**Worked example: net spin moments per atom of crystals of space group R-3m**

In this exercise we work with 7 crystals of space group R-3m, whose net spin moments per atom were computed at the LDA+U level in VASP. All geometries come from an earlier relaxation with r2SCAN. Unlike the other columns, the mean atomic mass comes from the chemical formula, not from the calculations.

```
crystal     net moment per atom (μB)  mean atomic mass (u)
HfVO4                           0.17                 48.90
BaCoF6                          0.63                 38.78
SrCoF6                          0.63                 32.57
Li3PdRu3O8                      0.20                 37.23
Li3PdOs3O8                      0.21                 55.06
CaCoF6                          0.63                 26.62
Li3Fe3PdO8                      1.00                 28.18
```

Reading down the column, Li3Fe3PdO8 has the largest net spin moment per atom, 1.00 μB, and HfVO4 the smallest, 0.17 μB. Next, set net spin moment per atom against mean atomic mass. On the whole, the crystals with a larger net spin moment per atom are those with a lower mean atomic mass. Against the tendency, BaCoF6 combines a larger net spin moment per atom than Li3PdRu3O8 (0.63 μB against 0.20 μB) with a mean atomic mass that is higher (38.78 u against 37.23 u).